A table of volume per atom, effective electron mass and band gap for crystals that contain antimony

Here we have 7 crystals that contain antimony, and for each one the volume per atom, effective electron mass and band gap were calculated with GFN1-xTB, using tblite.

\begin{tabular}{lrrr}
\hline
crystal & volume per atom (Å³) & electron mass (mₑ) & band gap (eV) \\
\hline
B12Bi2SbAs3P6 (Pm) & 13.669 & 0.542 & 1.11 \\
B12BiSb2As3P6 (Pm) & 13.475 & 0.520 & 1.11 \\
B4SbAsP2 (Pmm2) & 13.292 & 0.485 & 1.14 \\
B6SbAsP4 (C222) & 12.842 & 0.461 & 1.54 \\
B4SbP3 (P-43m) & 13.063 & 0.539 & 1.57 \\
B4SbP3 (I-42m) & 12.972 & 0.590 & 1.60 \\
B8SbAsP6 (Amm2) & 12.614 & 0.482 & 1.66 \\
\hline
\end{tabular}

Looking across the table, a larger band gap tends to come with a smaller volume per atom. The tendency does not hold for every pair. B4SbP3 (P-43m) has the larger band gap (1.57 eV against 1.54 eV for B6SbAsP4), yet its volume per atom of 13.063 Å³ is larger than that of B6SbAsP4, at 12.842 Å³.